## Aluminium vacancies in crystals that contain nitrogen: outward shift of the neighbours and maximum shift of a host atom

Below you will find 15 aluminium vacancies in crystals that contain nitrogen with their outward shift of the neighbours and maximum shift of a host atom, all of them computed with PBE in VASP 6.6.1.

| crystal | crystal structure | defect | mean outward shift of neighbours (Å) | max. shift of a host atom (Å) |
|---|---|---|---|---|
| Y2ScAlN4 | P2/m | Al vacancy, cell of 31 atoms | 0.188 | 0.2 |
| ScAl2InN4 | P3m1 | Al vacancy (site 2 of 2), cell of 31 atoms | 0.337 | 0.4 |
| Al3InN4 | P-43m | Al vacancy, cell of 31 atoms | 0.333 | 0.3 |
| GaAlN2 | P3m1 | Al vacancy (site 3 of 3), cell of 47 atoms | 0.234 | 0.3 |
| InAlN2 | Pmc2_1 | Al vacancy, cell of 31 atoms | 0.308 | 0.4 |
| Al2InN3 | Cm | Al vacancy (site 2 of 4), cell of 35 atoms | 0.267 | 0.3 |
| AlGaAsN | R3m | Al vacancy, cell of 27 atoms | 0.558 | 0.6 |
| AlGa2N3 | P3m1 | Al vacancy, cell of 23 atoms | 0.259 | 0.3 |
| ScAlN2 | C2/m | Al vacancy, +1% biaxial strain in the (11-20) plane, cell of 35 atoms | 0.147 | 0.2 |
| AlGaIn2N4 | Cm | Al vacancy, cell of 31 atoms | 0.356 | 0.5 |
| AlBN2 | P-4m2 | Al vacancy, cell of 31 atoms | 0.044 | 0.2 |
| Al3GaP2N2 | Pm | Al vacancy (site 3 of 3), cell of 31 atoms | 0.449 | 0.5 |
| AlIn2N3 | Cmc2_1 | Al vacancy, cell of 23 atoms | 0.306 | 0.3 |
| Al5InN6 | Cm | Al vacancy (site 5 of 5), cell of 35 atoms | 0.283 | 0.3 |
| AlN | – | Al vacancy, sheet, cell of 31 atoms | 0.104 | 0.1 |

As a rule, a larger outward shift of the neighbours goes with a larger maximum shift of a host atom in this table, with some exceptions. Compare the Al vacancy in Al3InN4 and the Al vacancy in InAlN2: the outward shift of the neighbours is larger for the Al vacancy in Al3InN4 (0.333 Å, against 0.308 Å), but the maximum shift of a host atom is smaller (0.3 Å, against 0.4 Å). The outward shift of the neighbours ranges from 0.044 Å for the Al vacancy in AlBN2 to 0.558 Å for the Al vacancy in AlGaAsN.